## Computed density, band gap and volume per atom across crystals that contain germanium

For 14 crystals that contain germanium, the density, band gap and volume per atom were calculated with PBE+D3(BJ) using CP2K, and the table gives the results.

\begin{tabular}{lrrrr}
\hline
crystal & structure & density (g/cm³) & band gap (eV) & volume per atom (Å³) \\
\hline
GeO2 & I-4m2 & 3.4 & 3.57 & 17.049 \\
Ca2GeO4 & P2\_1/c & 3.6 & 3.91 & 14.416 \\
SiGeN2 & R3m & 4.1 & 1.75 & 13.166 \\
LiGeNO & Pca2\_1 & 4.1 & 3.38 & 10.996 \\
Mg2GeSnO4 & Pm & 4.2 & 1.39 & 15.161 \\
CdGeP2 & R3m & 4.4 & 0.00 & 23.145 \\
GeSe2 & P3\_221 & 4.9 & 0.84 & 26.113 \\
Ge3N4 & P6\_3/m & 5.1 & 1.97 & 12.641 \\
NaZn2Ge2 & I4/mmm & 5.2 & 0.00 & 19.008 \\
CdAg2GeSe4 & I-42m & 5.6 & 0.00 & 26.334 \\
SrInGe & Pnma & 5.7 & 0.00 & 26.704 \\
GeSnO4 & I4\_1md & 6.3 & 0.56 & 11.181 \\
Ge3N4 & Fd-3m & 6.4 & 1.95 & 10.209 \\
GePb3C2 & P3m1 & 8.7 & 0.00 & 22.850 \\
\hline
\end{tabular}

Of the crystals listed, 5 contain oxygen. Their mean band gap is 2.56 eV, while that of the others is 0.72 eV. Where the band gap is larger, the volume per atom is usually smaller. The tendency fails for GeO2 and GeSnO4. Although GeO2 has the larger band gap, 3.57 eV against 0.56 eV, its volume per atom of 17.049 Å³ is larger than the 11.181 Å³ of GeSnO4.

Whether every one of these crystals can be made is not settled by such calculations. Some are known only on paper.